## Calculated distance to the site's neighbours and change in volume per atom: point defects in crystals that contain niobium

This table covers 16 point defects in crystals that contain niobium. For each crystal it gives distance to the site's neighbours and change in volume per atom, as calculated with MACE-MPA-0 in MACE.

\begin{tabular}{lrrrr}
\hline
crystal & crystal structure & defect & mean distance to neighbours (Å) & change in volume (\%) \\
\hline
Ba4Nb2O9 & P6\_3/m & Ti-doped, cell of 30 atoms & 1.8611 & -1.4 \\
TaNb3C3 & R3m & V-doped, cell of 28 atoms & 2.0633 & -1.2 \\
Nb3In & Pm-3n & Ga-doped, cell of 32 atoms & 2.8719 & -1.1 \\
Nb6InSn & Pm-3 & Al-doped, cell of 32 atoms & 2.8832 & -1.0 \\
Nb4Al3 & P6/mmm & Mo-doped, cell of 28 atoms & 3.0530 & -0.9 \\
TaNbC2 & P-6m2 & V-doped, cell of 36 atoms & 2.0990 & -0.7 \\
Hf4NbC5 & I4/mmm & 10\% O & 2.3397 & -0.7 \\
Nb2Si3C5 & R3m & 25\% Ta & 2.0648 & -0.3 \\
NbAl3 & I4/mmm & Ta-doped, cell of 36 atoms & 2.8038 & -0.2 \\
Li2NbBiO6 & R-3 & W-doped, cell of 40 atoms & 1.9607 & -0.1 \\
NbS & WC type & 25\% Ta & 2.5124 & 0.0 \\
TaNbRu2 & P4/mmm & Zr-doped, cell of 32 atoms & 2.7450 & 0.4 \\
NbMnC & Pnc2 & B-doped, cell of 24 atoms & 2.1672 & 0.5 \\
Zr2NbCN2 & Imm2 & 25\% O & 2.3676 & 0.7 \\
TiNbSi4 & F222 & 25\% Zr & 2.9059 & 1.9 \\
Nb2O5 & Pmmn & 5\% Cl & 2.4002 & 3.6 \\
\hline
\end{tabular}

In this table the change in volume per atom and the distance to the site's neighbours show no clear relation. Of the crystals in the table, Nb2O5 with 5% Cl has the largest change in volume per atom, at 3.6 %. The smallest change in volume per atom belongs to Ti-doped Ba4Nb2O9, at -1.4 %.